# Crystals of space group I4/mmm: calculated elastic constant C33, elastic constant C13, density and volume per atom

We calculated the elastic constant C33, elastic constant C13, density and volume per atom of 10 crystals of space group I4/mmm with r2SCAN, using the unnamed plane-wave code, and collect the results in the table below.

| crystal | C33 (GPa) | C13 (GPa) | density (g/cm³) | volume per atom (Å³) |
|---|---|---|---|---|
| Rb5Ca2As3 | 36 | 10.80 | 3.4 | 36.19 |
| LiAgS | 52 | 16.94 | 3.6 | 22.63 |
| CaCu2S2 | 154 | 50.76 | 4.6 | 16.68 |
| Ru2Ge3 | 276 | 107.58 | 9.6 | 14.54 |
| ZrH2 | 163 | 109.83 | 5.6 | 9.16 |
| Ti3Ru2 | 336 | 111.96 | 7.8 | 14.82 |
| Zr2HfN3 | 541 | 119.28 | 9.4 | 11.91 |
| Hf2Nb2C3 | 458 | 124.46 | 10.3 | 13.37 |
| AlCu5Au2 | 185 | 148.30 | 11.5 | 13.33 |
| TaNi3 | 356 | 184.30 | 12.3 | 12.01 |

- Values of the elastic constant C13 span the interval between 10.80 GPa, found for Rb5Ca2As3, and 184.30 GPa, found for TaNi3.
- The elastic constant C13 and the density are positively correlated: where the elastic constant C13 is higher, the density is usually higher too.
- Comparing Ti3Ru2 and Ru2Ge3 shows a deviation from this behaviour, since Ti3Ru2 combines a higher elastic constant C13 (111.96 GPa against 107.58 GPa) with a density that is lower (7.8 g/cm³ against 9.6 g/cm³).